Crystals that contain oxygen, mean nearest-neighbour distance, formation energy and density from calculation

For 12 crystals that contain oxygen, mean nearest-neighbour distance, formation energy and density were computed at the MACE-MPA-0 level using MACE and are summarized in the table. Mean atomic mass is determined by the formula and was not computed.

| crystal | mean nearest-neighbour distance (Å) | formation energy (eV/atom) | mean atomic mass (u) | density (g/cm³) |
|---|---|---|---|---|
| ScAlGa2O6 (R3) | 1.94 | -2.666 | 30.7 | 5.0 |
| LiNbO3 (Amm2) | 1.90 | -2.555 | 29.6 | 3.7 |
| Cd2As2O7 (Fd-3m) | 1.96 | -1.293 | 44.2 | 6.6 |
| BaTa2PbO6 (P4/mmm) | 2.22 | -2.615 | 80.2 | 9.5 |
| Mg6TeSeO12 (R-3) | 1.93 | -2.185 | 27.2 | 4.1 |
| Li2TiSiO5 (P4/nmm) | 1.76 | -2.865 | 18.9 | 3.0 |
| YTiTa2O8 (C2) | 1.98 | -3.143 | 52.2 | 7.2 |
| Ba3HfTi2O9 (P4mm) | 2.17 | -3.313 | 55.3 | 6.7 |
| Cs2K3LiTeO2 (P-4m2) | 2.61 | -1.171 | 61.1 | 3.0 |
| Y4PClO4 (P2/m) | 2.37 | -3.104 | 48.6 | 4.7 |
| Lu2GaInO6 (P-3m1) | 2.15 | -2.594 | 63.0 | 7.7 |
| LaSbSe2O (P4/nmm) | 2.56 | -1.764 | 86.9 | 5.9 |

The mean nearest-neighbour distance ranges from 1.76 Å for Li2TiSiO5 to 2.61 Å for Cs2K3LiTeO2. Crystals with a larger mean nearest-neighbour distance tend to have a higher mean atomic mass. For Y4PClO4 and Lu2GaInO6 the trend does not hold: Y4PClO4 has the larger mean nearest-neighbour distance (2.37 Å, 2.15 Å for Lu2GaInO6), and its mean atomic mass of 48.6 u is lower than the 63.0 u of Lu2GaInO6. Another exception concerns Cs2K3LiTeO2 and BaTa2PbO6. Although Cs2K3LiTeO2 has the larger mean nearest-neighbour distance of the two (2.61 Å against 2.22 Å), the mean atomic mass of Cs2K3LiTeO2 is lower (61.1 u against 80.2 u).